# Crystals of space group P2/m, calculated formation energies

Calculated values (r2SCAN, GPAW) of the formation energies for 13 crystals of space group P2/m follow. Mean atomic mass comes from the formula alone, not from the calculations.

| crystal | formation energy (eV/atom) | mean atomic mass (u) |
|---|---|---|
| ZrHfTi2N4 | -1.8894 | 52.68 |
| VCuI2F | -1.0741 | 77.46 |
| Ta3NbC2 | -0.7046 | 109.96 |
| Pb6SeS5 | -0.6805 | 123.54 |
| Al8CoNi4Cu | -0.5501 | 40.94 |
| Al8CoNi4Ag | -0.4798 | 44.10 |
| Sn6SeS5 | -0.4045 | 79.29 |
| NbW2MoSi8 | -0.3713 | 65.10 |
| TaW2MoSi8 | -0.3508 | 72.44 |
| Ge6SeS5 | -0.1637 | 56.25 |
| Al3SbAs2 | -0.1272 | 58.76 |
| GeSnSb4Te8 | -0.0003 | 121.37 |
| SiGeSn2 | 0.1900 | 84.53 |

In this table, mean atomic mass and formation energy show no clear relation. The list may include crystals that cannot be made. Such calculations do not decide this, and some entries exist only on paper.